**Minimum direct gaps of crystals of space group R3, calculated values**

For this sheet I ran PBE calculations in Quantum ESPRESSO 7.5 on 11 crystals of space group R3. The table gives the resulting minimum direct gaps. I did not calculate the mean atomic mass. It is fixed by the chemical formula alone.

```
crystal     minimum direct gap (eV)  mean atomic mass (u)
Sc3GaO6                         4.3                    30
YAlO3                           4.3                    33
Al3InO6                         3.6                    29
MgTi2CdO6                       3.3                    33
ScGaBi2O6                       3.2                    63
TiBe2GeO6                       3.2                    23
Li2TiWO6                        3.0                    34
HfZn2SnO6                       2.5                    52
YGaIn2O6                        2.2                    48
LiTa2AuO6                       1.8                    66
NaLiTa2Se6                      0.7                    87
```

Split into two groups, the table gives a mean minimum direct gap of 1.8 eV for the 3 crystals that contain lithium and 3.3 eV for all others. In most cases, the crystal with the higher mean atomic mass has the smaller minimum direct gap. Not every pair follows this. For YAlO3 the mean atomic mass is 33 u and for TiBe2GeO6 it is 23 u, so YAlO3 has the higher mean atomic mass, yet the minimum direct gap of YAlO3, 4.3 eV, is larger than that of TiBe2GeO6, 3.2 eV.